# Computed volume per atom and density for crystals that contain carbon

For 12 crystals that contain carbon I ran PBEsol calculations in GPAW 26.7.0 to get the volume per atom and density. The values are in the table. The mean atomic mass is fixed by the formula, so it is not part of the calculated results.

```
crystal,structure,mean atomic mass (u),volume per atom (Å³),density (g/cm³)
Ge5Sn2C,Pm,76.57,22.705,5.60
Zr3CN2,P6_322,52.28,12.050,7.20
Si15C,Amm2,27.08,18.639,2.41
CaCS3,R-3c,29.65,22.245,2.21
TaMnC,I-4m2,82.63,11.932,11.50
NbWMoC3,P-6m2,68.12,10.538,10.73
GeC,R-3m,42.32,12.339,5.70
Si5Ge3PbC3,Pm,50.13,16.215,5.13
Zr3Hf3Al6C10,P-3m1,49.60,11.912,6.91
TaNb3C4,Pm-3m,63.46,10.966,9.61
Zr4CN2,I4/mmm,57.85,13.790,6.97
TaNb5C6,R32,59.80,12.851,7.73
```

The volume per atom runs from 10.538 Å³ for NbWMoC3 up to 22.705 Å³ for Ge5Sn2C. Crystals with a larger volume per atom mostly have a lower density, though not in every case. I note TaNb5C6 as an exception. Against Zr3Hf3Al6C10, it has the larger volume per atom (12.851 Å³ against 11.912 Å³), while its density is higher (7.73 g/cm³ against 6.91 g/cm³). TaNb5C6 is the denser of the two even though its volume per atom is larger. The reason is that its atoms are heavier on average, 59.80 u against 49.60 u for Zr3Hf3Al6C10. The same kind of break shows up for Ge5Sn2C and Si15C. With 22.705 Å³, Ge5Sn2C has a larger volume per atom than Si15C with 18.639 Å³, but Ge5Sn2C ends up with the higher density, 5.60 g/cm³ versus 2.41 g/cm³. The higher density of Ge5Sn2C comes from its heavier atoms. The mean atomic mass is 76.57 u for Ge5Sn2C and 27.08 u for Si15C, which more than makes up for the larger volume per atom of Ge5Sn2C. Averaged over the 3 crystals that contain niobium, the volume per atom is 11.452 Å³. For the rest it is 15.759 Å³. The volume per atom hardly separates Zr3CN2 from TaMnC (12.050 Å³ against 11.932 Å³), while the density does: 7.20 g/cm³ against 11.50 g/cm³.